## Crystals of space group R3m that contain sulfur and their band gap, density and mean nearest-neighbour distance

The following table holds calculated band gap, density and mean nearest-neighbour distance for 10 crystals of space group R3m that contain sulfur. VASP was used with r2SCAN for all of them.

| crystal | band gap (eV) | density (g/cm³) | mean nearest-neighbour distance (Å) |
|---|---|---|---|
| RbS3Cl | 1.82 | 2.3 | 2.4872 |
| MgAlGaS4 | 0.46 | 2.9 | 2.3342 |
| Na3SbSeS3 | 2.13 | 3.2 | 2.5764 |
| Zn6PbS7 | 0.68 | 4.6 | 2.3655 |
| Zn5Te4S | 0.96 | 5.4 | 2.5490 |
| Cd3GeS4 | 0.00 | 5.4 | 2.5645 |
| Cd5Te4S | 0.71 | 5.5 | 2.7482 |
| MgHg3Se2S2 | 0.00 | 6.5 | 2.5798 |
| Hg5Te4S | 0.00 | 7.6 | 2.7630 |
| Re3MoTe4S4 | 0.00 | 8.2 | 2.4969 |

In Zn5Te4S 0.96 eV, Cd5Te4S 0.71 eV, Hg5Te4S 0.00 eV, one element moves down its group. The band gap decreases every time. The band gap and the density tend to move in opposite directions. There may be exceptions. The tendency does not hold for Zn5Te4S and MgAlGaS4. The band gap of Zn5Te4S is 0.96 eV, that of MgAlGaS4 is 0.46 eV. The density of Zn5Te4S is 5.4 g/cm³, that of MgAlGaS4 is 2.9 g/cm³, so it is higher for Zn5Te4S.